Computed volume per atom and band gap, crystals that contain phosphorus

This table holds the volume per atom and band gap of 12 crystals that contain phosphorus, calculated with HSE06 in VASP 6.6.1.

```
crystal             volume per atom (Å³)  band gap (eV)
Al4Sb3P (P-43m)                     26.9            1.5
In4CdP4S (R3m)                      25.7            1.3
Al4GaSb2AsP2 (C2)                   24.2            1.4
AlGaIn3P5 (C222_1)                  23.4            2.0
Ga6SbAs4P (P3m1)                    23.4            0.4
Al3InP4 (Pmm2)                      21.6            2.2
Na2PC2N (Pmm2)                      20.3            3.7
GaP (zinc blende)                   20.3            2.3
Zn2Si2AsP3 (C2)                     19.6            1.9
Zn3P2 (P4_2/nmc)                    18.6            1.2
GaP (rock salt)                     16.7            0.0
Mg3PN (Pm-3m)                       14.2            2.5
```

Na2PC2N has the largest band gap in the table, 3.7 eV, and GaP (rock salt) has the smallest band gap, 0.0 eV. The band gap and the volume per atom do not appear to be related in any clear way here.